# Calculated density of states near the Fermi level, density and volume per atom for crystals that contain silver

Below are the density of states near the Fermi level, density and volume per atom of 12 crystals that contain silver. All values were calculated with PBEsol using SIESTA 5.4.2.

| crystal | DOS within 0.2 eV of the Fermi level (states/eV per atom) | density (g/cm³) | volume per atom (Å³) |
|---|---|---|---|
| GaAg3Au3Sb (R3m) | 0.3 | 12.66 | 18.1 |
| CdAg2Au (Heusler) | 0.3 | 12.47 | 17.5 |
| In2AgAu2 (P-3m1) | 0.3 | 11.66 | 20.8 |
| Ag3Bi (Cu3Au type) | 0.3 | 11.01 | 20.1 |
| Ag2PdSn (Heusler) | 0.3 | 10.48 | 17.5 |
| Cu3Ag2 (R-3m) | 0.3 | 9.90 | 13.6 |
| LuYAg6 (R-3m) | 0.6 | 9.85 | 19.2 |
| NbAg (CsCl type) | 0.9 | 9.57 | 17.4 |
| In2Ag (antifluorite) | 0.4 | 7.86 | 23.8 |
| LiAg (Cmcm) | 0.3 | 5.97 | 16.0 |
| TiAl2Ag (P4/mmm) | 0.6 | 5.48 | 15.9 |
| CaAg (Cmcm) | 0.6 | 4.84 | 25.4 |

- At the top end of the density column is GaAg3Au3Sb (12.66 g/cm³), and at the bottom end is CaAg (4.84 g/cm³).
- Where the density is higher, the density of states near the Fermi level is usually lower.
- Compare LuYAg6 with LiAg. The density is higher for LuYAg6 (9.85 g/cm³ against 5.97 g/cm³), but the density of states near the Fermi level of LuYAg6 is higher (0.6 states/eV per atom against 0.3 states/eV per atom).
- TiAl2Ag and NbAg break the tendency too, since NbAg reaches the higher density (9.57 g/cm³ against 5.48 g/cm³) but ends up with the higher density of states near the Fermi level (0.9 states/eV per atom against 0.6 states/eV per atom).
- Cu3Ag2 and LuYAg6 have almost the same density (9.90 g/cm³ and 9.85 g/cm³), but their density of states near the Fermi level differs clearly, 0.3 states/eV per atom against 0.6 states/eV per atom.